Calculations with MACE-MPA-0 in MACE gave the volume per atom, minimum optical phonon frequency and density of 12 crystals that contain lithium, which are listed here. The mean atomic mass is derived from the formula of each crystal and is not a calculated quantity.

```
crystal,volume per atom (Å³),min. optical phonon at Γ (cm⁻¹),mean atomic mass (u),density (g/cm³)
Li2AlPd (F-43m),14.1,193.96,36.8,4.322
KNa2LiO2 (I4mm),17.3,41.26,20.7,1.989
CaLiBi (half-Heusler),31.0,156.76,85.3,4.575
Li4Hf2SiGeO10 (P-4m2),11.4,-164.85,35.9,5.240
Li2Pd3Se8S (R-3m),22.1,65.04,71.2,5.356
SrLi2Nb2Se7 (I4/mmm),23.1,-102.87,70.0,5.024
LiTaTeO6 (Imma),15.4,-268.40,45.7,4.934
LiAg3Rh2O6 (C2/m),12.9,80.83,52.7,6.796
KLiNb2O6 (R32),12.5,-221.98,32.8,4.352
Li2Sc2SiGe3O12 (P1),12.3,74.93,27.1,3.658
LiAuS (Fddd),19.7,22.57,78.7,6.646
SrLi4CS (P-6m2),18.1,-64.11,22.8,2.091
```

No consistent relation between the mean atomic mass and the minimum optical phonon frequency is apparent here. In the table of phonon frequencies, a negative value represents an imaginary frequency, which indicates that the structure is not stable in this form.